The table below holds calculated values of effective hole mass, estimated Vickers hardness, maximum zone-centre phonon frequency without LO shift and minimum direct gap for 10 crystals of space group Imm2 that contain phosphorus. All of them come from PBEsol runs in Quantum ESPRESSO.

```
crystal     hole mass (mₑ)  estimated Vickers hardness (GPa)  max. phonon at Γ, no LO shift (cm⁻¹)  minimum direct gap (eV)
Al3In2As4P             0.2                               5.2                                   393                    0.980
Al3SbAsP               0.2                               5.6                                   401                    1.113
Al2GaSbP2              0.2                               6.0                                   414                    0.697
Al3As2P                0.3                               6.3                                   417                    1.463
Al2GaSb2P              0.2                               5.1                                   420                    0.512
AlGaInP3               0.2                               6.4                                   427                    1.410
Ga2BP3                 0.2                              10.8                                   697                    1.027
B3SbAsP                0.2                              17.7                                   722                    0.472
GaB2P3                 0.3                              15.7                                   742                    0.632
B3P2N                  0.3                              28.6                                   972                    0.900
```

The table shows a tendency for the maximum zone-centre phonon frequency without LO shift to increase with the estimated Vickers hardness. Al3SbAsP breaks the pattern relative to Al2GaSb2P. Its estimated Vickers hardness is higher (5.6 GPa against 5.1 GPa), and still its maximum zone-centre phonon frequency without LO shift is lower (401 cm⁻¹ against 420 cm⁻¹). The mean maximum zone-centre phonon frequency without LO shift is 783 cm⁻¹ for the 4 crystals that contain boron and 412 cm⁻¹ for all others.